Table of band gaps for crystals that contain zirconium

Listed below are 11 crystals that contain zirconium with their band gaps, calculated in the unnamed code at the HSE06 level. Before these calculations, all structures had been relaxed with PBEsol. The mean atomic mass is taken from the formula, not calculated.

\begin{tabular}{lrrr}
\hline
crystal & structure & mean atomic mass (u) & band gap (eV) \\
\hline
ZrAs & NiAs type & 83 & 0.00 \\
ZrTaCN & P3m1 & 75 & 0.00 \\
ZrHfN2 & P6\_3/mmc & 74 & 0.00 \\
Ba3ZrOsO7 & I4mm & 67 & 0.00 \\
ZrTi2Pb3O9 & Pmm2 & 64 & 3.37 \\
BaSrZrHfO6 & P4\_2/mmc & 59 & 5.01 \\
ZrSnO3 & R3m & 52 & 3.69 \\
Zr3CrMo2N6 & P3m1 & 50 & 0.00 \\
Zr3HfO8 & Amm2 & 48 & 5.80 \\
Zr2HfGeO8 & Pm & 47 & 5.48 \\
Li2ZrWO6 & P4/m & 38 & 3.45 \\
\hline
\end{tabular}

Ordering the crystals by mean atomic mass shows that the band gap is generally smaller where the mean atomic mass is higher. Compared with Zr3CrMo2N6, ZrTi2Pb3O9 has a higher mean atomic mass (64 u against 50 u) but a band gap that is larger (3.37 eV against 0.00 eV). This pair runs against the tendency. Splitting the table gives 7 crystals that contain oxygen, with a mean band gap of 3.83 eV. The other crystals average 0.00 eV.